Crystals that contain niobium: formation energy, density of states near the Fermi level, mean nearest-neighbour distance and density

The table lists formation energy, density of states near the Fermi level, mean nearest-neighbour distance and density for 6 crystals that contain niobium, calculated with r2SCAN in the unnamed code.

| crystal | structure | formation energy (eV/atom) | DOS within 0.2 eV of the Fermi level (states/eV per atom) | mean nearest-neighbour distance (Å) | density (g/cm³) |
|---|---|---|---|---|---|
| Ti2Nb3N5 | R-3m | −1.459 | 0.43 | 2.15 | 7.215 |
| Nb2N | P-31m | −1.057 | 0.37 | 2.16 | 8.213 |
| NbMoN2 | R-3m | −0.601 | 0.66 | 2.18 | 8.642 |
| TaNb2C3 | Amm2 | −0.271 | 0.77 | 2.26 | 9.635 |
| NbP | Cmcm | −0.819 | 0.48 | 2.51 | 6.657 |
| TaNb4Mo5 | P4/mmm | −0.145 | 0.63 | 2.79 | 10.285 |

On the whole, mean nearest-neighbour distance follows formation energy. Entries with a higher formation energy mostly show a larger mean nearest-neighbour distance. Compare NbMoN2 (formation energy −0.601 eV/atom, mean nearest-neighbour distance 2.18 Å) with NbP (formation energy −0.819 eV/atom, mean nearest-neighbour distance 2.51 Å). Here the crystal with the higher formation energy has the smaller mean nearest-neighbour distance. Splitting the table into the 3 crystals that contain nitrogen and the remainder gives mean formation energies of −1.039 eV/atom and −0.412 eV/atom, respectively.